### The calculated volume per atom and formation energy of a set of crystals of space group R-3m that contain chlorine

Using SevenNet-0 in SevenNet 0.13.0, we calculated the volume per atom and formation energy of 11 crystals of space group R-3m that contain chlorine, and the results are collected in the table below. The mean atomic mass is given by the formula of each crystal, not by the calculations.

| crystal | volume per atom (Å³) | formation energy (eV/atom) | mean atomic mass (u) |
|---|---|---|---|
| LiCuCl2 | 16.71 | -1.0750 | 35.3 |
| LiAuCl2 | 19.57 | -0.8334 | 68.7 |
| LiAgCl2 | 19.74 | -1.1728 | 46.4 |
| Mg8As4BrCl3 | 22.05 | -0.9865 | 42.5 |
| Na2Hf3Cl8 | 23.21 | -1.5056 | 66.5 |
| Sr2NCl | 23.64 | -1.4783 | 56.2 |
| Na2Ti3Cl8 | 23.80 | -1.6052 | 36.4 |
| Na2V3Cl8 | 24.12 | -1.4385 | 37.1 |
| BaPbCl2F2 | 26.67 | -2.3399 | 75.6 |
| Rb2LiInCl6 | 28.06 | -1.7077 | 50.5 |
| Cs2ClF | 35.55 | -2.3010 | 80.1 |

On the whole, crystals with a larger volume per atom have a lower formation energy, though the rule is not strict. The comparison of Na2V3Cl8 with Na2Hf3Cl8 goes against the trend. With 24.12 Å³ to 23.21 Å³, Na2V3Cl8 has the larger volume per atom, but with -1.4385 eV/atom to -1.5056 eV/atom, its formation energy is the higher of the two. The formation energy spans the range from -2.3399 eV/atom for BaPbCl2F2 to -0.8334 eV/atom for LiAuCl2. Among the 4 crystals that contain lithium, the mean formation energy comes to -1.1972 eV/atom, whereas the other crystals average -1.6650 eV/atom.